The table lists the density of states near the Fermi level, change in volume per atom and distance to the site's neighbours of 6 point defects in crystals that contain yttrium, calculated with LDA in the unnamed code.

```
crystal,crystal structure,defect,DOS within 0.4 eV of the Fermi level (states/eV per atom),change in volume (%),mean distance to neighbours (Å)
YRu3B2,Cmmm,"Zr-doped, −1.6% biaxial strain in the (10-10) plane, cell of 36 atoms",0.631,-0.21,3.07
Y2Ga8Co,P4/mmm,12.5% In,0.340,3.62,2.98
YIr2Si2,I4/mmm,"Sn-doped, cell of 25 atoms",0.326,2.63,2.57
YB6,Pm-3m,12.5% Er,0.237,0.06,2.97
YTaC2,R-3m,"Zr-doped, cell of 28 atoms",0.203,1.31,2.29
YIn3N4,Pm-3m,"Si-doped, cell of 32 atoms",0.154,4.80,2.55
```

Zr-doped YRu3B2 has the highest density of states near the Fermi level in the table, 0.631 states/eV per atom. The lowest value, 0.154 states/eV per atom, belongs to Si-doped YIn3N4. The table shows a tendency for the density of states near the Fermi level to rise with the distance to the site's neighbours. YB6 with 12.5% Er departs from this tendency: its distance to the site's neighbours is larger than that of Sn-doped YIr2Si2 (2.97 Å against 2.57 Å), yet its density of states near the Fermi level is lower (0.237 states/eV per atom against 0.326 states/eV per atom).